**Crystals that contain carbon compared by elastic constant C44 and shear modulus**

This table gives calculated elastic constant C44 and shear modulus of 10 crystals that contain carbon. The calculations were done with PET-MAD-S 1.6 in UPET 0.3.1.

| crystal | structure | C44 (GPa) | shear modulus (GPa) |
|---|---|---|---|
| GePb5C2 | R3m | 1.03 | 7 |
| Ba2Ag2SeC | P-6m2 | 17.11 | 10 |
| Ge2Sn3PbC2 | R3m | 7.20 | 16 |
| Ta2GeSnC2 | P3m1 | 45.37 | 40 |
| SiPbC2 | P6_3mc | 74.74 | 89 |
| ZrMoSiC | R3m | 106.64 | 93 |
| TiNbAlC | P6_3mc | 137.22 | 117 |
| Ta6CN2 | P312 | 154.54 | 123 |
| Ta3NbC4 | P4/mmm | 84.53 | 135 |
| Nb2V3C5 | I4/mmm | 109.22 | 150 |

In general, the shear modulus increases with the elastic constant C44, though not in every case. Compare TiNbAlC and Ta3NbC4. With 137.22 GPa, the elastic constant C44 of TiNbAlC is higher than the 84.53 GPa of Ta3NbC4, yet its shear modulus, 117 GPa, is lower than 135 GPa.

At 150 GPa, the shear modulus of Nb2V3C5 is the highest in the table. At 7 GPa, that of GePb5C2 is the lowest. The mean shear modulus is 21 GPa among the 3 crystals that contain germanium and 102 GPa among the others.

Some of these crystals exist only on paper. Calculations like these cannot tell whether each of them can be made.